**C-axis product of resistivity and mean free path and basal-plane Drude plasma energy for a set of crystals of three elements**

Each row gives the calculated c-axis product of resistivity and mean free path and basal-plane Drude plasma energy of one of 9 crystals of three elements (LDA, VASP 6.6.1).

| crystal | c-axis product of resistivity and mean free path (×10⁻¹⁶ Ω m²) | basal-plane Drude plasma energy (eV) |
|---|---|---|
| TiAl2Rh (P3m1) | 12.5 | 4.023 |
| AlNiCu (P3m1) | 7.9 | 5.502 |
| TiAl2Ag (P3m1) | 14.0 | 4.051 |
| ZrNbC2 (P4/mmm) | 9.3 | 5.751 |
| TiVC2 (R-3m) | 10.0 | 4.685 |
| HfTiC2 (R-3m) | 23.1 | 3.450 |
| AlCuPt (P3m1) | 7.6 | 6.720 |
| Al2CoRu (P4/mmm) | 10.3 | 5.415 |
| TiAl2Ni (P4/mmm) | 13.7 | 4.361 |

At the extremes of basal-plane Drude plasma energy stand AlCuPt with 6.720 eV and HfTiC2 with 3.450 eV. Where the basal-plane Drude plasma energy is higher, the c-axis product of resistivity and mean free path tends to be smaller.

TiAl2Ag goes against this: its basal-plane Drude plasma energy is higher than that of TiAl2Rh (4.051 eV against 4.023 eV), yet its c-axis product of resistivity and mean free path is larger (14.0 ×10⁻¹⁶ Ω m² against 12.5 ×10⁻¹⁶ Ω m²). The 5 crystals that contain titanium average 4.114 eV in basal-plane Drude plasma energy, the others 5.847 eV.